### Table of Young's modulus, elastic constant C44 and elastic constant C11 for crystals of three elements

I used MACE 0.3.16 with MACE-MPA-0 to calculate the Young's modulus, elastic constant C44 and elastic constant C11 of 12 crystals of three elements. The table collects the results.

```
crystal,structure,Young's modulus (GPa),C44 (GPa),C11 (GPa)
Al2In5Sb7,R3m,48.4,15.7,72
Co2Cu4Pt,R3m,165.9,50.5,279
InPbO2,P4/mmm,78.1,25.0,101
Mg2PbS3,P-3m1,91.5,41.6,107
CaHfO3,cubic perovskite,224.9,65.4,350
Bi2TeO6,R-3,34.7,21.5,45
SiGeO4,F-43m,114.3,64.2,158
In7As2P5,R3m,68.6,22.4,105
Mg3Cd4O7,R3m,67.3,16.1,128
Sc2Ti2O7,Fd-3m,248.7,78.7,367
TiNiSi2,P4/mmm,175.7,69.8,247
Co2NiAg,P4/mmm,189.0,104.7,217
```

In this table the highest Young's modulus belongs to Sc2Ti2O7, with 248.7 GPa, and the lowest Young's modulus to Bi2TeO6, with 34.7 GPa. In most pairs of crystals, the one with the higher Young's modulus also has the higher elastic constant C44. I note Al2In5Sb7 and Bi2TeO6 as one departure from the rule. The Young's modulus of Al2In5Sb7 (48.4 GPa) is higher than that of Bi2TeO6 (34.7 GPa), and still its elastic constant C44, 15.7 GPa, is lower than 21.5 GPa.